# Computed effective electron mass, effective hole mass, band gap and mean nearest-neighbour distance for a set of crystals that contain tellurium

For 8 crystals that contain tellurium, the effective electron mass, effective hole mass, band gap and mean nearest-neighbour distance were computed with PBEsol using Quantum ESPRESSO 7.5, and the results are collected in the following table.

```json
[
  {"crystal": "Ca3Te2Se", "structure": "P-6m2", "electron mass (mₑ)": 0.459, "hole mass (mₑ)": 0.43, "band gap (eV)": 1.44, "mean nearest-neighbour distance (Å)": 3.0708},
  {"crystal": "Mg3BeTe4", "structure": "P-43m", "electron mass (mₑ)": 0.178, "hole mass (mₑ)": 0.42, "band gap (eV)": 2.37, "mean nearest-neighbour distance (Å)": 2.5897},
  {"crystal": "Be2TeSe", "structure": "P-4m2", "electron mass (mₑ)": 0.316, "hole mass (mₑ)": 0.30, "band gap (eV)": 1.67, "mean nearest-neighbour distance (Å)": 2.2962},
  {"crystal": "Mg2Zn4Te3Se3", "structure": "P3m1", "electron mass (mₑ)": 0.125, "hole mass (mₑ)": 0.27, "band gap (eV)": 0.63, "mean nearest-neighbour distance (Å)": 2.5294},
  {"crystal": "MgCd3Te4", "structure": "P-43m", "electron mass (mₑ)": 0.088, "hole mass (mₑ)": 0.21, "band gap (eV)": 1.04, "mean nearest-neighbour distance (Å)": 2.7976},
  {"crystal": "Zn3TeSeS", "structure": "P3m1", "electron mass (mₑ)": 0.099, "hole mass (mₑ)": 0.21, "band gap (eV)": 0.35, "mean nearest-neighbour distance (Å)": 2.4079},
  {"crystal": "CdPb4Te4S", "structure": "R3m", "electron mass (mₑ)": 0.161, "hole mass (mₑ)": 0.20, "band gap (eV)": 0.42, "mean nearest-neighbour distance (Å)": 3.0766},
  {"crystal": "SrPb3Te4", "structure": "Pm-3m", "electron mass (mₑ)": 0.123, "hole mass (mₑ)": 0.12, "band gap (eV)": 0.76, "mean nearest-neighbour distance (Å)": 3.2422}
]
```

When the crystals are compared in pairs, the one with the larger effective hole mass usually also has the larger band gap. This does not hold for Zn3TeSeS compared with SrPb3Te4. With a larger effective hole mass, 0.21 mₑ versus 0.12 mₑ, Zn3TeSeS nonetheless has a smaller band gap, 0.35 eV versus 0.76 eV.